The workflow computed density, Poisson's ratio and Debye temperature for 11 crystals of space group P4/mmm. It used EAM as the method and LAMMPS as the program. The results are collected in the following table.

| crystal | density (g/cm³) | Poisson's ratio | elastic Debye temperature (K) |
|---|---|---|---|
| Fe6CoNi | 8.102 | 0.3199 | 430.92 |
| AlFeNi6 | 7.863 | 0.3095 | 412.84 |
| CoNi6Pt | 11.263 | 0.3295 | 384.87 |
| FeNi5Pt2 | 13.337 | 0.3570 | 324.90 |
| Ta3WMo2 | 15.191 | 0.3203 | 320.74 |
| Co2PdPt | 13.397 | 0.3576 | 316.88 |
| Fe3Pd2Pt | 12.098 | 0.3611 | 306.76 |
| TaAl6Cu | 5.265 | 0.3686 | 290.14 |
| Fe4CoPt5 | 16.257 | 0.3748 | 273.99 |
| Fe5Ni2Pt3 | 13.426 | 0.3804 | 273.13 |
| CoNiPt4 | 18.378 | 0.3719 | 271.73 |

Crystals with a higher Debye temperature mostly have a lower Poisson's ratio. Fe6CoNi and AlFeNi6 are an example of an exception. Although the Debye temperature of Fe6CoNi is higher, at 430.92 K against 412.84 K, its Poisson's ratio is higher, at 0.3199 against 0.3095.